Listed below are 6 crystals of the Cu3Au type, each with its lattice parameter a and longitudinal speed of sound as calculated with r2SCAN+SOC in the unnamed plane-wave code.

| crystal | a (Å) | longitudinal speed of sound (km/s) |
|---|---|---|
| LaIn3 | 4.765 | 3.60 |
| TaIr3 | 3.898 | 5.53 |
| LaPd3 | 4.201 | 4.22 |
| TiPd3 | 3.893 | 5.58 |
| LuIn3 | 4.557 | 3.30 |
| ZrIr3 | 3.955 | 5.31 |

The longitudinal speed of sound ranges from 3.30 km/s for LuIn3 to 5.58 km/s for TiPd3. Broadly, the longitudinal speed of sound and the lattice parameter a move in opposite directions, with some exceptions. Against this tendency, LaIn3 has a higher longitudinal speed of sound than LuIn3 (3.60 km/s against 3.30 km/s) but a larger lattice parameter a (4.765 Å against 4.557 Å).